## Static permittivity and elastic constant C11 of crystals that contain tin

The static permittivity and elastic constant C11 given here for 9 crystals that contain tin were obtained by calculation, using PBEsol as implemented in the unnamed plane-wave code.

\begin{tabular}{lrrr}
\hline
crystal & structure & static relative permittivity & C11 (GPa) \\
\hline
Si4SnC5 & I-4 & 11.4 & 382.72 \\
Rb2SnCl6 & Fm-3m & 7.8 & 19.44 \\
Cs4GeSnCl12 & R-3m & 6.0 & 20.00 \\
MgSnO3 & R-3 & 10.7 & 287.16 \\
LiGaSnS4 & I-4 & 8.7 & 38.92 \\
Li2BeSnS4 & I-4 & 8.0 & 66.33 \\
Ba3Ti2SnO9 & P-3m1 & 159.8 & 316.87 \\
Si7SnC8 & P3m1 & 11.0 & 447.24 \\
Mg2GeSnO6 & R3 & 11.0 & 321.99 \\
\hline
\end{tabular}

The static permittivity ranges from 6.0 for Cs4GeSnCl12 to 159.8 for Ba3Ti2SnO9. In most cases, a crystal whose static permittivity is higher also has an elastic constant C11 that is higher, although there are exceptions. Compare Ba3Ti2SnO9 with Si7SnC8. Although Ba3Ti2SnO9 has the higher static permittivity (159.8, against 11.0 for Si7SnC8), its elastic constant C11 of 316.87 GPa is lower than the 447.24 GPa of Si7SnC8. Averaged over the 3 crystals that contain oxygen, the static permittivity is 60.5. For the remaining crystals the mean is 8.8.